Below are 14 crystals of two elements with their density and mean nearest-neighbour distance. The values come from MS2 calculations run in VASP 6.6.1. The mean atomic mass is given for reference. It is derived from the formula, not computed.

| crystal | structure | density (g/cm³) | mean atomic mass (u) | mean nearest-neighbour distance (Å) |
|---|---|---|---|---|
| WAs | I4_1md | 13.546 | 129.4 | 2.5371 |
| TaAg3 | Cu3Au type | 12.153 | 126.1 | 2.8994 |
| Hg2Ge | antifluorite | 11.155 | 157.9 | 2.8400 |
| TaP | rock salt | 11.077 | 106.0 | 2.5137 |
| Nb3In | Pm-3n | 8.864 | 98.4 | 2.7194 |
| In2Bi | antifluorite | 7.343 | 146.2 | 3.1818 |
| NbB2 | P6/mmm | 6.924 | 38.2 | 1.9987 |
| TiCu | CsCl type | 6.537 | 55.7 | 2.6392 |
| NbP | I4_1md | 6.505 | 61.9 | 2.5303 |
| KAu | CsCl type | 6.478 | 118.0 | 3.3999 |
| Ge3N4 | P6_3/m | 5.122 | 39.1 | 1.8519 |
| LaGa6 | Pm-3m | 4.733 | 79.6 | 2.5357 |
| GeS | rock salt | 4.458 | 52.3 | 2.6915 |
| Si3P4 | Fd-3m | 2.950 | 29.7 | 2.3062 |

There is a broad trend in the table. A higher mean atomic mass tends to go with a larger mean nearest-neighbour distance, though not in every case. Compare TaP with GeS. With 106.0 u against 52.3 u, TaP has the higher mean atomic mass. Its mean nearest-neighbour distance, however, is smaller, at 2.5137 Å against 2.6915 Å.